Calculations with PBEsol in CP2K 2026.2 gave mean nearest-neighbour distance and formation energy for 9 crystals of space group R-3. The table collects the results.

| crystal | mean nearest-neighbour distance (Å) | formation energy (eV/atom) |
|---|---|---|
| Li2MoGeO6 | 1.9220 | -1.940 |
| ZnSiO3 | 1.8256 | -2.232 |
| ZnSnO3 | 2.0448 | -1.435 |
| Li2NbBiO6 | 1.9707 | -1.895 |
| ZnGeO3 | 1.9212 | -1.590 |
| HfZnO3 | 2.0235 | -2.710 |
| La2ZrPbO6 | 2.1974 | -2.891 |
| La3Co2 | 2.6965 | 0.060 |
| ScAlO3 | 1.9351 | -3.304 |

The mean nearest-neighbour distance does not follow the formation energy in any clear way here. Of the crystals in the table, La3Co2 has the largest mean nearest-neighbour distance, at 2.6965 Å. The smallest mean nearest-neighbour distance belongs to ZnSiO3, at 1.8256 Å.